The table below holds 10 crystals of space group R-3m. Its columns give the volume per atom, maximum zone-centre phonon frequency without LO shift and density of states near the Fermi level. The values come from calculations with PBEsol in the unnamed code. Note the difference in origin: the mean atomic mass is set by the formula, while the other values are calculated.

| crystal | volume per atom (Å³) | max. phonon at Γ, no LO shift (cm⁻¹) | DOS within 0.2 eV of the Fermi level (states/eV per atom) | mean atomic mass (u) |
|---|---|---|---|---|
| MgSn2Bi2 | 29.3 | 156.0 | 0.36 | 136 |
| MgSn2Sb2 | 27.7 | 173.1 | 0.28 | 101 |
| Zn3Ga2 | 16.4 | 188.5 | 0.36 | 67 |
| MgSn2As2 | 23.6 | 201.6 | 0.26 | 82 |
| PtRh | 14.3 | 232.0 | 1.68 | 149 |
| AlPt | 14.7 | 313.4 | 0.27 | 111 |
| Ti3Co4Pt | 12.4 | 324.7 | 0.73 | 72 |
| ZrW3C4 | 10.7 | 680.4 | 0.41 | 86 |
| HfTa4C5 | 11.2 | 687.2 | 0.27 | 96 |
| Ti2CO | 9.8 | 698.2 | 0.41 | 31 |

Of all crystals in the table, Ti2CO has the highest maximum zone-centre phonon frequency without LO shift, at 698.2 cm⁻¹. The lowest maximum zone-centre phonon frequency without LO shift belongs to MgSn2Bi2, at 156.0 cm⁻¹. Crystals with a higher maximum zone-centre phonon frequency without LO shift mostly have a smaller volume per atom. This is a tendency, not a strict rule. An exception appears with MgSn2As2 and Zn3Ga2. Of the two, MgSn2As2 has the higher maximum zone-centre phonon frequency without LO shift: 201.6 cm⁻¹ versus 188.5 cm⁻¹. Its volume per atom, however, is larger: 23.6 Å³ versus 16.4 Å³. Down one group, in the series MgSn2As2 201.6 cm⁻¹, MgSn2Sb2 173.1 cm⁻¹, MgSn2Bi2 156.0 cm⁻¹, the maximum zone-centre phonon frequency without LO shift decreases steadily. Among the crystals that contain carbon, 3 in all, the mean maximum zone-centre phonon frequency without LO shift is 688.6 cm⁻¹. Among the remaining ones it is 227.0 cm⁻¹.